# The effective electron mass, estimated Vickers hardness and transverse speed of sound of crystals that contain phosphorus, as calculated

Listed below are 10 crystals that contain phosphorus with their effective electron mass, estimated Vickers hardness and transverse speed of sound. All values were calculated with PBEsol in the unnamed plane-wave code.

| crystal | electron mass (mₑ) | estimated Vickers hardness (GPa) | transverse speed of sound (km/s) |
|---|---|---|---|
| AlGa5As5P (P3m1) | 0.092 | 6.54 | 3.0 |
| AlGa2In3P6 (C222) | 0.107 | 5.97 | 3.0 |
| Ga5AsP3N (Imm2) | 0.074 | 8.18 | 3.4 |
| AlGa4InP6 (R3) | 0.147 | 6.98 | 3.4 |
| Al4SbAsP2 (Pmm2) | 0.269 | 5.89 | 3.4 |
| AlInBP3 (Cm) | 0.336 | 8.14 | 3.8 |
| Al5InP6 (P31m) | 0.326 | 6.30 | 3.8 |
| Al6GaBP8 (F-43m) | 0.565 | 7.82 | 4.4 |
| AlB5As2P4 (Cm) | 0.305 | 16.59 | 5.5 |
| B6SbP5 (P31m) | 0.376 | 22.02 | 6.2 |

Of all crystals listed, Al6GaBP8 has the largest effective electron mass, at 0.565 mₑ, and Ga5AsP3N the smallest, at 0.074 mₑ. A tendency can be seen for the effective electron mass to be larger where the transverse speed of sound is higher. An exception is seen with Ga5AsP3N and AlGa2In3P6: Ga5AsP3N has the higher transverse speed of sound (3.4 km/s against 3.0 km/s), yet its effective electron mass (0.074 mₑ) is smaller than that of AlGa2In3P6 (0.107 mₑ). A mean effective electron mass of 0.395 mₑ is found for the 4 crystals that contain boron, compared with 0.169 mₑ for the rest.